Calculated change in volume per atom and maximum atomic spin moment of point defects in crystals that contain antimony

Each row holds one of 6 point defects in crystals that contain antimony, together with its change in volume per atom and maximum atomic spin moment. The values come from rVV10 calculations run in the unnamed code.

```
crystal    crystal structure                      defect  change in volume (%)  max. spin moment of an atom (μB)
GeSb2Te4                 R3m   W-doped, cell of 28 atoms                -1.370                               1.7
Ge2Sb2Te5              P-3m1  Cr-doped, cell of 36 atoms                -1.505                               3.3
Sb2Te2Se                R-3m  Mn-doped, cell of 35 atoms                -1.551                               3.8
GeSb4Te6S              P-3m1  Ti-doped, cell of 48 atoms                -0.549                               0.9
Sb2Te3                  R-3m  Re-doped, cell of 35 atoms                -1.528                               1.1
Sb2S3                   Pnma  Cu-doped, cell of 40 atoms                -0.966                               0.5
```

As a tendency, change in volume per atom drops as maximum atomic spin moment grows. Entries with a larger maximum atomic spin moment generally show a smaller change in volume per atom. Against this tendency, W-doped GeSb2Te4 has a larger maximum atomic spin moment than Re-doped Sb2Te3 (1.7 μB against 1.1 μB) but a larger change in volume per atom (-1.370 % against -1.528 %).